### Effective electron mass, maximum zone-centre phonon frequency without LO shift and effective hole mass for a set of crystals of space group R3m that contain carbon

Listed below are 8 crystals of space group R3m that contain carbon with their effective electron mass, maximum zone-centre phonon frequency without LO shift and effective hole mass. The values were calculated in the unnamed code at the PBEsol level. The mean atomic mass was obtained from the formula of each crystal, not from the calculations.

| crystal | electron mass (mₑ) | max. phonon at Γ, no LO shift (cm⁻¹) | mean atomic mass (u) | hole mass (mₑ) |
|---|---|---|---|---|
| SnC | 0.1 | 649 | 65.4 | 0.22 |
| Al2CS | 0.3 | 730 | 24.5 | 0.48 |
| ZrSiC2 | 0.5 | 763 | 35.8 | 0.76 |
| GeC | 0.3 | 771 | 42.3 | 0.45 |
| CaAsCN | 1.4 | 1790 | 35.3 | 0.36 |
| CaPCN | 1.1 | 1806 | 24.3 | 0.43 |
| AuCSN | 0.5 | 2150 | 63.8 | 0.52 |
| LiCSN | 1.3 | 2167 | 16.3 | 1.36 |

No crystal in the table had a maximum zone-centre phonon frequency without LO shift above that of LiCSN, which was 2167 cm⁻¹, or below that of SnC, which was 649 cm⁻¹. The maximum zone-centre phonon frequency without LO shift tended to follow the effective electron mass. Crystals whose effective electron mass was larger generally showed a higher maximum zone-centre phonon frequency without LO shift. One counterexample was CaAsCN, whose effective electron mass of 1.4 mₑ was larger than that of AuCSN, at 0.5 mₑ. Its maximum zone-centre phonon frequency without LO shift, 1790 cm⁻¹, was nevertheless lower than the 2150 cm⁻¹ found for AuCSN. Splitting the table into the 4 crystals that contain nitrogen and the rest gave mean maximum zone-centre phonon frequencies without LO shift of 1978 cm⁻¹ and 728 cm⁻¹.